Listed are 14 films that contain tellurium with their ionisation energy, electron affinity and band gap, as calculated in VASP 6.6.1 with HSE06. Before these calculations, the structures had been relaxed with PBEsol.

\begin{tabular}{lrrrrr}
\hline
crystal & crystal structure & film & ionisation energy (eV) & electron affinity (eV) & band gap (eV) \\
\hline
Zn2TeSe(10-10) & – & 7 Å, Se at the surface & 6.3 & 3.388 & 2.9 \\
Cd3TeSeS(11-20) & P3m1 & 8.7 Å & 6.1 & 3.807 & 2.3 \\
CdHgTeS(11-20) & R3m & 8.7 Å & 5.9 & 4.166 & 1.7 \\
BaAl2Te4(100) & I422 & 16.9 Å & 5.9 & 3.449 & 2.4 \\
BeTe(110) & zinc blende & 7.9 Å & 5.8 & 3.264 & 2.5 \\
Ag6TeO6(11-20) & R-3 & 10.3 Å & 5.7 & 4.343 & 1.4 \\
TiPtSn2Te8(110) & – & 11 Å, Ti at the surface & 5.4 & 4.521 & 0.9 \\
YInTeSe(11-20) & R3m & 4.2 Å & 5.3 & 3.010 & 2.3 \\
CaTe(001) & rock salt & 12.6 Å & 5.1 & 2.623 & 2.5 \\
Mg5TeS4(100) & I-4m2 & 4.1 Å & 5.0 & 2.934 & 2.0 \\
Ge3TeSeS(010) & Cm & 5.9 Å & 4.9 & 4.070 & 0.9 \\
Pb3TeSe2(010) & P2\_1/m & 6.6 Å & 4.8 & 3.921 & 0.9 \\
Sc2GeTe3Se(010) & Imm2 & 8.7 Å & 4.7 & 3.841 & 0.9 \\
BaTe(110) & rock salt & 9.8 Å & 4.5 & 2.243 & 2.2 \\
\hline
\end{tabular}

The largest electron affinity was found for TiPtSn2Te8(110), at 4.521 eV. The smallest electron affinity was that of BaTe(110), at 2.243 eV. On the whole, a larger band gap went with a smaller electron affinity in this table.

Against this tendency, Zn2TeSe(10-10) had a larger band gap than BaTe(110) (2.9 eV and 2.2 eV) but a larger electron affinity (3.388 eV and 2.243 eV). Another exception was found for BaAl2Te4(100) and Mg5TeS4(100). The band gap of BaAl2Te4(100) was larger (2.4 eV against 2.0 eV for Mg5TeS4(100)), but its electron affinity of 3.449 eV was larger than the 2.934 eV of Mg5TeS4(100).